A table of formation energy and Young's modulus for crystals of space group R-3m

This table covers 14 crystals of space group R-3m. For each, it gives the formation energy and Young's modulus, calculated with PBEsol in VASP.

```
crystal     formation energy (eV/atom)  Young's modulus (GPa)
Mg2HfB6                         -0.388                    366
SrCa3O4                         -2.990                    181
BaZnC2O6                        -1.904                     75
Sr2HN                           -0.706                     77
Zr2HfB6                         -1.086                    557
KCoO2                           -1.259                    214
MgPbSe2                         -0.865                     78
Mg2TeSe                         -1.016                     92
ZrTi2B6                         -1.067                    571
KBiS2                           -0.827                     62
Li2TaCo3O8                      -1.811                    167
NiCu                             0.008                    218
ZnPbS2                          -0.496                     65
Al3Ag                           -0.046                     92
```

No clear trend connects the Young's modulus with the formation energy in this set. The Young's modulus of KCoO2 (214 GPa) is close to that of NiCu (218 GPa). The formation energy, however, is -1.259 eV/atom for KCoO2 and 0.008 eV/atom for NiCu.